## Results for crystals that contain vanadium: density and formation energy

Calculated quantities: density and formation energy. Set: 15 crystals that contain vanadium. Method: PBEsol. Program: GPAW. Mean atomic masses are obtained from the formulas, not from the calculations.

```
crystal     structure  density (g/cm³)  mean atomic mass (u)  formation energy (eV/atom)
NbV3Rh12        Im-3m            11.30                    93                       -0.42
VCrP8              C2             3.89                    35                       -0.41
Ta2VN3            P-6            11.93                    76                       -1.22
NbVO5              Cm             4.09                    32                       -2.48
VSi5C6          P-4m2             3.45                    22                       -0.09
MgVF5            C2/c             3.28                    24                       -3.06
VMnO3             R32             5.05                    31                       -1.92
HfV3Si4            Pm             6.58                    55                       -0.52
Ti2V2Si3Ge       Fmm2             5.25                    44                       -0.45
HfTaV2Si4        Pmmm             8.16                    72                       -0.35
ZrV3Rh12        Im-3m            11.15                    92                       -0.46
V2N             P-31m             6.24                    39                       -1.08
TaVS5            I4mm             3.00                    56                       -0.42
NaVZnO4          Cmcm             4.06                    29                       -2.02
Ta3VO10          Amm2             5.47                    54                       -2.60
```

The largest value of density is found for Ta2VN3, the smallest for TaVS5. The two values are 11.93 g/cm³ and 3.00 g/cm³. In general, where the mean atomic mass is higher, the density is higher too. TaVS5 and VMnO3 deviate from this tendency. TaVS5 has the higher mean atomic mass of the two (56 u against 31 u), yet its density is lower than that of VMnO3 (3.00 g/cm³ against 5.05 g/cm³). Density is mean atomic mass divided by volume per atom. For TaVS5 the volume per atom is 31.0 Å³, for VMnO3 it is 10.1 Å³. The larger volume makes TaVS5 the less dense of the two, even with its heavier atoms. HfV3Si4 and TaVS5 have nearly the same mean atomic mass (55 u and 56 u) but clearly different densities (6.58 g/cm³ and 3.00 g/cm³).